Listed below are 9 crystals of four elements with their volume per atom and maximum atomic spin moment, all calculated in VASP with PBE.

| crystal | structure | volume per atom (Å³) | max. spin moment of an atom (μB) |
|---|---|---|---|
| Cs6K3MnSb4 | P6_3/mmc | 45.24 | 3.81 |
| La2MnZn4Pb | Cmcm | 22.48 | 3.73 |
| LaCoCuSn2 | P4/nmm | 21.12 | 0.00 |
| FeCu2SnS4 | Fmm2 | 20.06 | 3.10 |
| Li3VGa2As3 | C2/c | 18.96 | 2.24 |
| TiMn2Co4Sb | P4/nmm | 13.03 | 3.42 |
| GaNi3Cu6Pd4 | R3 | 13.02 | 0.00 |
| Li2In3Co9C4 | P6/mmm | 12.56 | 0.17 |
| ScMn2OsB4 | Cmcm | 9.80 | 0.00 |

Averaged over the 4 crystals that contain manganese, the maximum atomic spin moment is 2.74 μB, against 1.10 μB for the rest. Where the maximum atomic spin moment is larger, the volume per atom is usually larger as well. Compared with LaCoCuSn2, TiMn2Co4Sb has the larger maximum atomic spin moment (3.42 μB against 0.00 μB) and still the smaller volume per atom (13.03 Å³ against 21.12 Å³).